### Crystals of two elements: density and volume per atom

Please find below the density and volume per atom of 12 crystals of two elements, which I calculated with PBE in GPAW 26.7.0. The mean atomic mass follows from the formula alone and was not calculated.

| crystal | density (g/cm³) | volume per atom (Å³) | mean atomic mass (u) |
|---|---|---|---|
| WGe (WC type) | 13.211 | 16.1 | 128.24 |
| InTe2 (P-3m1) | 6.649 | 30.8 | 123.34 |
| RuSe2 (Pa-3) | 7.982 | 18.0 | 86.34 |
| TaV4 (C2/m) | 8.762 | 14.6 | 76.94 |
| CoSe (NiAs type) | 7.797 | 14.7 | 68.95 |
| PdO (rock salt) | 8.669 | 11.7 | 61.21 |
| Si3Sn (Pmma) | 3.546 | 23.8 | 50.74 |
| Mg3As2 (Pn-3m) | 3.082 | 24.0 | 44.55 |
| GeF2 (Pnma) | 3.619 | 16.9 | 36.88 |
| Si11Ge (Pmm2) | 2.542 | 20.8 | 31.80 |
| MgAl7 (P-6m2) | 2.567 | 17.2 | 26.65 |
| MgO2 (I4_1/amd) | 2.442 | 12.8 | 18.77 |

In the table, WGe has the highest density and MgO2 the lowest density, with values of 13.211 g/cm³ and 2.442 g/cm³ respectively. There is a general tendency for the mean atomic mass to be higher where the density is higher.

An exception can be seen in PdO, whose density (8.669 g/cm³) is higher than that of InTe2 (6.649 g/cm³), while its mean atomic mass (61.21 u) is lower than that of InTe2 (123.34 u). The explanation for InTe2 being less dense than PdO, despite its heavier atoms, is the volume per atom: 30.8 Å³ for InTe2 and 11.7 Å³ for PdO.